Crystals of space group Pm: density and mean nearest-neighbour distance

Calculations with PBEsol, run in the unnamed code, provide the density and mean nearest-neighbour distance of the 8 crystals of space group Pm listed below. Unlike the other columns, the mean atomic mass is determined by the formula alone and was not calculated.

| crystal | mean atomic mass (u) | density (g/cm³) | mean nearest-neighbour distance (Å) |
|---|---|---|---|
| Hf2TiVSi4 | 71.0 | 7.71 | 2.50 |
| CoNi2PdSi2Ge2 | 60.5 | 7.70 | 2.32 |
| BiSbAsPO8 | 47.1 | 5.55 | 1.70 |
| AlAgSe2 | 73.2 | 5.49 | 2.53 |
| Zn2Cd2TeS3 | 72.4 | 5.02 | 2.40 |
| Ca2In2SbAs | 84.4 | 4.90 | 2.88 |
| BaSrIClF2 | 70.9 | 4.83 | 2.75 |
| Si3Sn | 50.7 | 3.63 | 2.39 |

As a rule, those crystals whose mean nearest-neighbour distance is larger also have a mean atomic mass that is higher. An exception is BaSrIClF2 compared with Zn2Cd2TeS3. Its mean nearest-neighbour distance is larger: 2.75 Å versus 2.40 Å. Its mean atomic mass is lower: 70.9 u versus 72.4 u. The extremes of the mean nearest-neighbour distance in this set are Ca2In2SbAs, at 2.88 Å, and BiSbAsPO8, at 1.70 Å, the former being the largest and the latter the smallest.